Below are minimum direct gaps of 8 crystals that contain tantalum. None of the values is measured. They were computed in GPAW with WC. These calculations start from structures relaxed with PBEsol. Mean atomic mass is derived from the formula. It is not an output of the calculations.

\begin{tabular}{lrrr}
\hline
crystal & structure & minimum direct gap (eV) & mean atomic mass (u) \\
\hline
Ca2TaGaO6 & I4/m & 4.3 & 42.68 \\
TaVO5 & P2/m & 1.0 & 44.56 \\
TaVO5 & Pm & 1.3 & 44.56 \\
TaAlO4 & I4\_1md & 2.6 & 45.32 \\
Y3TaO7 & Cmme & 2.1 & 50.88 \\
Y3TaO7 & C222\_1 & 3.8 & 50.88 \\
LaTaO4 & P-4m2 & 2.5 & 63.98 \\
LuTaO4 & I-4m2 & 2.9 & 69.99 \\
\hline
\end{tabular}

Ca2TaGaO6 has the largest minimum direct gap in the table: 4.3 eV. TaVO5 (P2/m) has the smallest: 1.0 eV. No clear trend links the minimum direct gap to the mean atomic mass here.